## A table of defect formation energy and maximum gap near the Fermi level for point defects in crystals that contain phosphorus

The values in the table below are the defect formation energy and maximum gap near the Fermi level of 11 point defects in crystals that contain phosphorus, calculated with PBEsol using GPAW.

| crystal | crystal structure | defect | defect formation energy (eV) | max. gap near the Fermi level (eV) |
|---|---|---|---|---|
| B2PN | P3m1 | N-on-P antisite, cell of 36 atoms | -1.886 | 0.571 |
| In3AsP2 | I-4m2 | In vacancy (next to 4 P), cell of 29 atoms | 4.197 | 0.332 |
| AlInP2 | P-4m2 | P-on-Al antisite, cell of 32 atoms | 2.942 | 0.557 |
| AsP | – | As-on-P antisite (site 3 of 3), sheet, cell of 36 atoms | -0.181 | 0.485 |
| Al4As3P | P-43m | Al-on-P antisite, cell of 64 atoms | 4.120 | 0.389 |
| Al3InAs3P | Pm | P interstitial, cell of 33 atoms | 2.276 | 0.630 |
| InP | wurtzite | P vacancy, cell of 35 atoms | 2.432 | 0.496 |
| Al5As4P | I-4 | As-on-Al antisite (next to 3 As and 1 P), cell of 30 atoms | 2.306 | 0.731 |
| Al2In3As4P | R3m | P-on-As antisite (next to 1 Al and 3 In), cell of 30 atoms | -0.165 | 0.454 |
| LuPO4 | I4_1/amd | O vacancy, cell of 35 atoms | 4.861 | 4.296 |
| LiZnPS4 | I-4 | Li interstitial, cell of 36 atoms | -0.323 | 2.392 |

As far as this table goes, the defect formation energy shows no clear dependence on the maximum gap near the Fermi level. The highest defect formation energy belongs to the O vacancy in LuPO4 and the lowest defect formation energy belongs to the N-on-P antisite in B2PN, with values of 4.861 eV and -1.886 eV.